I run PBEsol+U calculations in VASP 6.6.1 for 6 crystals that contain tellurium, and the table shows the resulting bulk modulus, mean nearest-neighbour distance and Poisson's ratio.

```
crystal     structure  bulk modulus (GPa)  mean nearest-neighbour distance (Å)  Poisson's ratio
MgMnTeSe         Pmm2                  44                                2.626             0.37
HgZnTe2         P-4m2                  46                                2.679             0.33
Zn2TeSe          P3m1                  56                                2.465             0.30
Ba2ZnTeO6       Fm-3m                 131                                2.148             0.31
BaSrZnTeO6      F-43m                 135                                2.128             0.29
Sr2ZnTeO6       Fm-3m                 140                                2.105             0.27
```

MgMnTeSe has the highest Poisson's ratio in the table, 0.37, and Sr2ZnTeO6 the lowest, 0.27. On the whole, the Poisson's ratio falls as the bulk modulus rises: where the bulk modulus is higher, the Poisson's ratio tends to be lower. Against this tendency, Ba2ZnTeO6 has a higher bulk modulus than Zn2TeSe (131 GPa against 56 GPa) and yet a higher Poisson's ratio (0.31 against 0.30). Of the crystals in the table, 3 contain oxygen. Their mean Poisson's ratio is 0.29, against 0.33 for the others.